### Crystals of space group Amm2: formation energy and volume per atom

The table below gives the formation energy and volume per atom of 15 crystals of space group Amm2, calculated with PBEsol in GPAW.

| crystal | formation energy (eV/atom) | volume per atom (Å³) |
|---|---|---|
| Al2In2AsP3 | −0.363 | 23.353 |
| SbSe2F | −0.457 | 33.298 |
| Ag5AuSn2 | −0.064 | 18.227 |
| BaSn2PbO6 | −1.874 | 13.871 |
| Hf2Ga3Au3 | −0.427 | 17.348 |
| WMoSi3Ge | −0.411 | 13.738 |
| Cu4SiGeSb4 | 0.279 | 19.727 |
| Hf4Ti4CN7 | −1.776 | 10.589 |
| Hf2NbSnO8 | −2.784 | 11.132 |
| RbIn3C5 | 0.865 | 26.017 |
| AlGa7Au4 | −0.296 | 18.792 |
| KInCu2O4 | −0.822 | 12.819 |
| ScHfGa2Mo2 | −0.319 | 17.134 |
| Al4SbP3 | −0.403 | 22.476 |
| NbWO5 | −2.395 | 13.367 |

- Crystals with a larger volume per atom tend to have a higher formation energy as well.
- One departure from the tendency involves SbSe2F and Ag5AuSn2. Although SbSe2F has the larger volume per atom of the two, at 33.298 Å³ against 18.227 Å³, its formation energy of −0.457 eV/atom is lower than the −0.064 eV/atom of Ag5AuSn2.
- Of the crystals listed, RbIn3C5 has the highest formation energy (0.865 eV/atom) and Hf2NbSnO8 the lowest formation energy (−2.784 eV/atom).